Maximum shift of a host atom, maximum gap near the Fermi level and outward shift of the neighbours for a set of point defects in crystals that contain indium

Below are the maximum shift of a host atom, maximum gap near the Fermi level and outward shift of the neighbours of 12 point defects in crystals that contain indium. All values come from PBEsol calculations run in the unnamed code.

```
crystal      crystal structure                                                                                              defect  max. shift of a host atom (Å)  max. gap near the Fermi level (eV)  mean outward shift of neighbours (Å)
Al2GaInN4                P-42m                                                                 Al-on-In antisite, cell of 32 atoms                          0.193                               2.003                                 -0.19
Al5In3N8                    Pm                                                           N vacancy (site 2 of 8), cell of 31 atoms                          0.240                               1.916                                 -0.05
AlGa3InP5                  R3m                                                          Ga vacancy (site 1 of 3), cell of 39 atoms                          0.183                               1.033                                 -0.13
YSc2In2N5                 C2/m                                            N vacancy (next to 3 In, 1 Sc and 2 Y), cell of 29 atoms                          0.138                               0.797                                  0.02
InTe                         –                                                                 Te vacancy, sheet, cell of 35 atoms                          0.482                               0.681                                 -0.41
GaIn3N4                    R3m                                                           N vacancy (site 1 of 4), cell of 31 atoms                          0.074                               0.655                                 -0.07
Zn3AlInO6                  R3m                                                           O vacancy (site 3 of 6), cell of 32 atoms                          0.262                               0.646                                 -0.14
AlIn2Cu3O6                C2/m                                                   Al-on-Cu antisite (4-fold site), cell of 36 atoms                          0.098                               0.455                                 -0.02
Al5In2Sb6As                 Cm                                                          In vacancy (site 2 of 2), cell of 27 atoms                          0.520                               0.430                                 -0.45
YSc2InN4                 I-4m2  N vacancy (next to 2 In, 3 Sc and 1 Y), −0.75% biaxial strain in the (001) plane, cell of 39 atoms                          0.144                               0.326                                  0.04
In4SbAsP2                 Pmm2                                          As-on-In antisite (next to 2 P and 2 Sb), cell of 32 atoms                          0.148                               0.306                                 -0.04
Y3Sc4InN8                 Pmmm                                                                  Y-on-Sc antisite, cell of 32 atoms                          0.087                               0.234                                  0.07
```

Crystals with a larger outward shift of the neighbours mostly have a smaller maximum shift of a host atom, though not in every case. Against this trend, the N vacancy in YSc2InN4 has a larger outward shift of the neighbours than the N vacancy in GaIn3N4 (0.04 Å and -0.07 Å), but its maximum shift of a host atom of 0.144 Å is larger than the 0.074 Å of the N vacancy in GaIn3N4.